**Calculated defect formation energy and maximum shift of a host atom of point defects in crystals that contain indium**

For 9 point defects in crystals that contain indium, the defect formation energy and maximum shift of a host atom were calculated with PBEsol, using the unnamed code. The results are gathered in the table below.

| crystal | crystal structure | defect | defect formation energy (eV) | max. shift of a host atom (Å) |
|---|---|---|---|---|
| Ga2In2Te5S | Cm | S-on-Te antisite (next to 1 Ga and 2 In), cell of 30 atoms | -0.54 | 0.18 |
| Ca2In8Ag | P4/mmm | Ca vacancy, cell of 32 atoms | 1.84 | 0.18 |
| GaIn3O6 | R3 | F interstitial, cell of 41 atoms | 0.87 | 0.19 |
| LiInTe2 | P4/mmm | Te vacancy (next to 2 In and 4 Li), cell of 31 atoms | -0.01 | 0.23 |
| In2HgTe4 | I-4 | Ne interstitial, cell of 36 atoms | 0.97 | 0.26 |
| Sc2GaIn2N5 | R3m | N interstitial, cell of 31 atoms | 2.83 | 0.61 |
| AlIn6As7 | Cm | As vacancy (site 2 of 7), cell of 27 atoms | 2.30 | 0.65 |
| Ba2In2O5 | Ima2 | In vacancy (4-fold site), cell of 35 atoms | 6.98 | 1.32 |
| GaInAs2 | P3m1 | As interstitial, cell of 37 atoms | 2.07 | 1.39 |

The mean maximum shift of a host atom is 0.22 Å for the 3 crystals that contain tellurium, and 0.72 Å for those that do not. There is a tendency in the table for the maximum shift of a host atom to be larger where the defect formation energy is higher. We should not read too much into this tendency. For the Ca vacancy in Ca2In8Ag the defect formation energy is 1.84 eV and for the Te vacancy in LiInTe2 it is -0.01 eV, so the Ca vacancy in Ca2In8Ag has the higher defect formation energy. Its maximum shift of a host atom, however, is smaller, at 0.18 Å against 0.23 Å. The same kind of exception appears for the N interstitial in Sc2GaIn2N5 and the As interstitial in GaInAs2. Although the defect formation energy of the N interstitial in Sc2GaIn2N5 (2.83 eV) is higher than that of the As interstitial in GaInAs2 (2.07 eV), the maximum shift of a host atom of the N interstitial in Sc2GaIn2N5 (0.61 Å) is smaller than that of the As interstitial in GaInAs2 (1.39 Å). Here we consider neutral defects only, and the energies assume that atoms are exchanged with the pure elements.